## Fermi velocity and minimum optical phonon frequency across crystals that contain silicon, computed values

This report covers 14 crystals that contain silicon. Their Fermi velocity and minimum optical phonon frequency were obtained from r2SCAN calculations carried out with the unnamed code.

| crystal | structure | mean Fermi velocity (×10⁵ m/s) | min. optical phonon at Γ (cm⁻¹) |
|---|---|---|---|
| ZrSiN2 | P4/mmm | 7.381 | -417.10 |
| AuPdSiSb | P3m1 | 8.625 | 43.70 |
| SiSn | R-3m | 4.486 | 61.57 |
| Pt2Si | I4/mmm | 11.172 | 136.46 |
| HfNbSi | P3m1 | 4.697 | 143.00 |
| W2SiB | P-6m2 | 3.899 | 150.40 |
| NbSiC2 | R3m | 3.433 | 151.83 |
| TaSiC2 | R-3m | 6.951 | 152.10 |
| CaSi2 | R-3m | 4.024 | 169.72 |
| HfSi2 | I4/mmm | 6.082 | 169.73 |
| NbRuSi | half-Heusler | 3.232 | 188.78 |
| WMoSi | half-Heusler | 5.805 | 193.57 |
| NbSi2 | I4/mmm | 7.329 | 257.29 |
| CoSi2 | fluorite | 7.895 | 339.27 |

For this set of crystals there is no obvious connection between the minimum optical phonon frequency and the Fermi velocity. Sorted from the highest minimum optical phonon frequency to the lowest minimum optical phonon frequency, the list starts with CoSi2 at 339.27 cm⁻¹ and ends with ZrSiN2 at -417.10 cm⁻¹. NbSiC2 and TaSiC2 have almost the same minimum optical phonon frequency, 151.83 cm⁻¹ and 152.10 cm⁻¹, but their Fermi velocity differs clearly, 3.433 ×10⁵ m/s against 6.951 ×10⁵ m/s. When reading the phonon frequencies below, treat any negative entry as an imaginary frequency, which tells us that the structure is not stable as it stands.